The table lists the minimum direct gaps of 16 crystals of space group P3m1 that contain nitrogen, as calculated with PBE in GPAW 26.7.0. All calculations use crystal structures that had previously been relaxed with PBEsol. Unlike the other columns, the mean atomic mass is not calculated but taken from the formula.

| crystal | minimum direct gap (eV) | mean atomic mass (u) |
|---|---|---|
| AlGaIn6N8 | 0.382 | 56.11 |
| GaAs3N4 | 0.596 | 43.81 |
| Al3InN4 | 1.425 | 31.47 |
| Al2Ga3InN6 | 1.080 | 38.50 |
| AlGaIn4N6 | 0.228 | 53.34 |
| YAlGa2N4 | 2.172 | 38.92 |
| Y2GaN3 | 1.049 | 48.26 |
| AlGa5N6 | 2.296 | 38.30 |
| Ga4InBN6 | 0.850 | 40.71 |
| ScAl2InN4 | 1.633 | 33.72 |
| Y2AsN | 1.389 | 66.69 |
| AlB3N4 | 4.926 | 14.43 |
| YGa4BN6 | 1.852 | 38.55 |
| AlB2PN2 | 1.264 | 17.93 |
| Al2GaIn3N6 | 0.246 | 46.02 |
| AlGaB2N4 | 2.938 | 21.79 |

Of all crystals listed, AlB3N4 has the largest minimum direct gap (4.926 eV), while AlGaIn4N6 has the smallest (0.228 eV). Crystals with a larger minimum direct gap tend to have a lower mean atomic mass. One exception concerns YAlGa2N4 and AlB2PN2. The minimum direct gap is larger for YAlGa2N4 (2.172 eV) than for AlB2PN2 (1.264 eV), while the mean atomic mass of YAlGa2N4, at 38.92 u, is higher than that of AlB2PN2, at 17.93 u. Among the crystals listed, 5 contain boron. Their mean minimum direct gap is 2.366 eV, compared with 1.136 eV for the rest.